Electron affinity and ionisation energy of films that contain tin

This table holds calculated values of the electron affinity and ionisation energy for 10 films that contain tin. All calculations used PBEsol and were run in CP2K 2026.2.

| crystal | crystal structure | film | electron affinity (eV) | ionisation energy (eV) |
|---|---|---|---|---|
| HfSnO4(100) | Cmmm | 6.8 Å | 6.19 | 7.7 |
| SnO2(001) | Pa-3 | 5.2 Å | 6.53 | 7.4 |
| Sn3S2O4(001) | – | 8 Å, S at the surface | 5.92 | 6.7 |
| Sr2TiSnO6(100) | I4/m | 11.2 Å | 3.80 | 6.4 |
| TiSnS4(110) | Imma | 5.1 Å | 5.58 | 6.1 |
| SiGeSn2(11-20) | R3m | 4.3 Å, H-capped | 3.17 | 4.9 |
| GeSn(0001) | R-3m | 7.2 Å, H-capped | 4.61 | 4.7 |
| GeSnH(0001) | – | 7 Å, H-capped, H at the surface | 4.61 | 4.6 |
| Ge5Sn(11-20) | P3m1 | 8.2 Å, H-capped | 3.70 | 4.5 |
| Ge2Sn(10-11) | P-3m1 | 10.3 Å, H-capped | 4.31 | 4.4 |

The highest ionisation energy belongs to HfSnO4(100), at 7.7 eV. The lowest belongs to Ge2Sn(10-11), at 4.4 eV. In most cases, the crystal with the higher ionisation energy also has the larger electron affinity. Compare SiGeSn2(11-20) and Ge2Sn(10-11): SiGeSn2(11-20) has a higher ionisation energy, 4.9 eV against 4.4 eV, and still its electron affinity of 3.17 eV is smaller than the 4.31 eV of Ge2Sn(10-11). If we take only the 5 crystals that contain germanium, the mean ionisation energy is 4.6 eV, compared with 6.9 eV for the remaining ones.